Density of states near the Fermi level and work function of films that contain zirconium

The following table gathers 8 films that contain zirconium. For each of them, the density of states near the Fermi level and work function were obtained by calculation with vdW-DF-cx in SIESTA 5.4.2. The structures used here are not relaxed with the present method but had been relaxed earlier with PBEsol.

| crystal | crystal structure | film | DOS within 0.2 eV of the Fermi level (states/eV per atom) | work function (eV) |
|---|---|---|---|---|
| Zr2NiPt(010) | Amm2 | 6.7 Å | 0.888 | 3.151 |
| Zr2HfN3(001) | Immm | 19.3 Å | 0.367 | 2.352 |
| ZrTa2C3(10-10) | P-3m1 | 11.0 Å | 0.277 | 4.101 |
| ZrTiN2(11-20) | P-6m2 | 6.1 Å | 0.558 | 2.992 |
| ZrCo2Si2(100) | I4/mmm | 7.4 Å | 0.991 | 4.341 |
| ZrNiGe2(100) | Pmn2_1 | 7.8 Å | 0.463 | 3.903 |
| Zr2Si(101) | I4/mcm | 4.1 Å | 1.045 | 3.118 |
| ZrHfN2(001) | I4_1/amd | 9.0 Å | 0.356 | 1.945 |

One looks in vain here for a clear link between the work function and the density of states near the Fermi level. Averaged over the 3 crystals that contain nitrogen, the work function comes to 2.430 eV, compared with 3.723 eV for the rest.